# Table of formation energy and minimum direct gap for crystals of three elements

The values below are calculated, not measured. They give the formation energy and minimum direct gap of 14 crystals of three elements, from PBE runs in GPAW. The mean atomic mass is not a calculated result. It follows from the formula.

```json
[
  {"crystal": "Cd3Te2Se", "structure": "P3m1", "formation energy (eV/atom)": -0.5039, "minimum direct gap (eV)": 0.2, "mean atomic mass (u)": 112},
  {"crystal": "Ba2I2O", "structure": "Ibam", "formation energy (eV/atom)": -2.2797, "minimum direct gap (eV)": 3.3, "mean atomic mass (u)": 109},
  {"crystal": "Cs3ICl2", "structure": "P-6m2", "formation energy (eV/atom)": -1.8640, "minimum direct gap (eV)": 3.7, "mean atomic mass (u)": 99},
  {"crystal": "Mg4HgTe5", "structure": "Imm2", "formation energy (eV/atom)": -0.7364, "minimum direct gap (eV)": 1.4, "mean atomic mass (u)": 94},
  {"crystal": "CsLiBr2", "structure": "P4/mmm", "formation energy (eV/atom)": -1.4944, "minimum direct gap (eV)": 3.1, "mean atomic mass (u)": 75},
  {"crystal": "Si7Ge8Sn", "structure": "Cm", "formation energy (eV/atom)": 0.0490, "minimum direct gap (eV)": 0.4, "mean atomic mass (u)": 56},
  {"crystal": "ZnSnO2", "structure": "I4mm", "formation energy (eV/atom)": -1.2937, "minimum direct gap (eV)": 1.2, "mean atomic mass (u)": 54},
  {"crystal": "SiSn3O8", "structure": "Immm", "formation energy (eV/atom)": -1.7836, "minimum direct gap (eV)": 1.3, "mean atomic mass (u)": 43},
  {"crystal": "K6CdCl8", "structure": "Fm-3m", "formation energy (eV/atom)": -1.8434, "minimum direct gap (eV)": 4.1, "mean atomic mass (u)": 42},
  {"crystal": "NaCuCl2", "structure": "P4/mmm", "formation energy (eV/atom)": -1.0080, "minimum direct gap (eV)": 1.2, "mean atomic mass (u)": 39},
  {"crystal": "Si3SnO8", "structure": "Fmm2", "formation energy (eV/atom)": -2.3036, "minimum direct gap (eV)": 3.4, "mean atomic mass (u)": 28},
  {"crystal": "Cu2P2O7", "structure": "C2/m", "formation energy (eV/atom)": -1.5108, "minimum direct gap (eV)": 0.8, "mean atomic mass (u)": 27},
  {"crystal": "ScHF2", "structure": "P4/mmm", "formation energy (eV/atom)": -2.7125, "minimum direct gap (eV)": 3.0, "mean atomic mass (u)": 21},
  {"crystal": "Si3CO8", "structure": "P3m1", "formation energy (eV/atom)": -2.0837, "minimum direct gap (eV)": 5.0, "mean atomic mass (u)": 19}
]
```

The formation energy is highest for Si7Ge8Sn (0.0490 eV/atom) and lowest for ScHF2 (−2.7125 eV/atom). Crystals with a higher formation energy mostly have a smaller minimum direct gap. There are exceptions. Compare K6CdCl8 and ScHF2: formation energy −1.8434 eV/atom and −2.7125 eV/atom, minimum direct gap 4.1 eV and 3.0 eV. Here the crystal with the higher formation energy has the larger minimum direct gap, against the trend. CsLiBr2 and Cu2P2O7 have nearly the same formation energy: −1.4944 eV/atom and −1.5108 eV/atom. Their minimum direct gap differs clearly, 3.1 eV against 0.8 eV.